## Films that contain niobium: band gap, ionisation energy and electron affinity

This table lists 10 films that contain niobium. For each one it gives the band gap, ionisation energy and electron affinity. All values were calculated with PBE in CP2K. The structures weren't relaxed with the same method. That was done beforehand with PBEsol.

| crystal | crystal structure | film | band gap (eV) | ionisation energy (eV) | electron affinity (eV) |
|---|---|---|---|---|---|
| Na2TaNbO6(11-20) | R-3 | 8.2 Å | 2.6 | 6.534 | 3.98 |
| LaNbSi2O8(100) | I-4m2 | 3.4 Å | 1.2 | 6.741 | 5.53 |
| LiNbO3(0001) | R-3 | 4.7 Å | 4.1 | 6.794 | 2.72 |
| NbNO(001) | P2_1/c | 10.2 Å | 1.6 | 6.804 | 5.20 |
| ScNbO4(001) | P2/c | 5.1 Å | 2.8 | 6.877 | 4.03 |
| Sc2TaNbO8(001) | Immm | 10.3 Å | 2.1 | 6.998 | 4.87 |
| YNbO4(010) | C2/c | 10.9 Å | 3.5 | 7.045 | 3.59 |
| NbGaO4(110) | C2/m | 7.2 Å | 3.5 | 7.407 | 3.89 |
| NbAlO4(100) | C2/m | 17.4 Å | 3.2 | 7.726 | 4.56 |
| Li2TaNbO6(010) | Amm2 | 13.1 Å | 3.4 | 7.758 | 4.36 |

For the band gap, the two ends are LiNbO3(0001) at 4.1 eV and LaNbSi2O8(100) at 1.2 eV. Put the electron affinity next to the band gap. Mostly, when one goes up, the other goes down. The trend isn't perfect. Compare NbAlO4(100) with Na2TaNbO6(11-20). Electron affinity: 4.56 eV and 3.98 eV. Band gap: 3.2 eV and 2.6 eV. So NbAlO4(100) has the larger electron affinity, but its band gap is larger.